Each of the 7 crystals of two elements in the table was calculated with revPBE using the unnamed plane-wave code, and the columns give their degree of spin polarisation near the Fermi level and maximum atomic spin moment.

```
crystal   structure  degree of spin polarisation (%)  max. spin moment of an atom (μB)
MoO2         rutile                            87.43                              1.17
TiSi2      fluorite                            20.45                              0.29
FeAu7         Im-3m                            54.73                              3.09
Mn3Ga         Pm-3n                            40.75                              0.85
FeIr3    Cu3Au type                            33.70                              2.91
CrN       rock salt                            75.30                              2.27
Au7Mo         Im-3m                            37.52                              2.66
```

Between the maximum atomic spin moment and the degree of spin polarisation near the Fermi level there is no clear relation in this table.